Calculated values of the basal-plane product of resistivity and mean free path, maximum zone-centre phonon frequency without LO shift and entropy at 298 K are reported here for 9 crystals of space group P-3m1. All calculations used PBEsol as implemented in VASP 6.6.1.

\begin{tabular}{lrrr}
\hline
crystal & basal-plane product of resistivity and mean free path (×10⁻¹⁶ Ω m²) & max. phonon at Γ, no LO shift (cm⁻¹) & entropy at 298 K (J/(K·mol of atoms)) \\
\hline
SrAl2Si2 & 47.578 & 368 & 27 \\
Hf2TiC3 & 26.259 & 686 & 17 \\
Cu3Pt2 & 21.931 & 261 & 39 \\
Ga3Pt2 & 14.442 & 223 & 40 \\
TaNbC2 & 13.242 & 622 & 21 \\
YAl2Si2 & 12.187 & 382 & 26 \\
Al3Ni2 & 11.525 & 380 & 24 \\
HfTaN2 & 7.978 & 513 & 22 \\
RhRu & 4.440 & 277 & 29 \\
\hline
\end{tabular}

Maximum zone-centre phonon frequency without LO shift and entropy at 298 K broadly run against each other in this set, with a higher maximum zone-centre phonon frequency without LO shift usually matched by a lower entropy at 298 K. The tendency does not hold for YAl2Si2 and Al3Ni2. Although YAl2Si2 has a higher maximum zone-centre phonon frequency without LO shift (382 cm⁻¹, against 380 cm⁻¹ for Al3Ni2), its entropy at 298 K of 26 J/(K·mol of atoms) is higher than the 24 J/(K·mol of atoms) of Al3Ni2.